Computed outward shift of the neighbours, defect formation energy and maximum shift of a host atom of point defects in crystals that contain aluminium

We calculated the outward shift of the neighbours, defect formation energy and maximum shift of a host atom of 9 point defects in crystals that contain aluminium with PET-OMat-S. The calculations were run in UPET, and the results are collected in the table below.

```
crystal     crystal structure                                                                         defect  mean outward shift of neighbours (Å)  defect formation energy (eV)  max. shift of a host atom (Å)
Al2AsP                  P-4m2                                             Al-on-P antisite, cell of 32 atoms                                 0.183                         3.855                           0.20
InAlN2                   R-3m                                            In-on-Al antisite, cell of 28 atoms                                 0.137                         3.297                           0.14
Al5Ni4Cu                 P4/m                                            Al-on-Ni antisite, cell of 30 atoms                                 0.122                         1.799                           0.14
AlCo                     R-3m                                            Al-on-Co antisite, cell of 32 atoms                                 0.034                         0.820                           0.11
Sc2AlN3                  Immm                                            Al-on-Sc antisite, cell of 30 atoms                                -0.076                         1.663                           0.08
Sc3AlN4                  Pmmm  Sc-on-Al antisite, +0.75% biaxial strain in the (100) plane, cell of 32 atoms                                 0.065                        -1.836                           0.08
TaNbAl6                  C2/m              Ta-on-Al antisite (next to 8 Al, 3 Nb and 1 Ta), cell of 24 atoms                                -0.004                         1.376                           0.06
Al4CoNiRu2               R-3m                                                   Co vacancy, cell of 31 atoms                                -0.033                         1.765                           0.05
Al4GaInSb6               P3m1                              In-on-Sb antisite (site 1 of 6), cell of 36 atoms                                 0.013                         1.917                           0.02
```

The outward shift of the neighbours ranges from -0.076 Å for the Al-on-Sc antisite in Sc2AlN3 to 0.183 Å for the Al-on-P antisite in Al2AsP. As a rule, crystals with a larger outward shift of the neighbours also have a larger maximum shift of a host atom, though the tendency is not strict. Compare the In-on-Sb antisite in Al4GaInSb6 with the Al-on-Sc antisite in Sc2AlN3: the outward shift of the neighbours of the In-on-Sb antisite in Al4GaInSb6 is larger (0.013 Å against -0.076 Å), while its maximum shift of a host atom is smaller (0.02 Å against 0.08 Å). This runs against the tendency.

Defect energies in this table are for neutral defects, with atoms exchanged with the pure elements.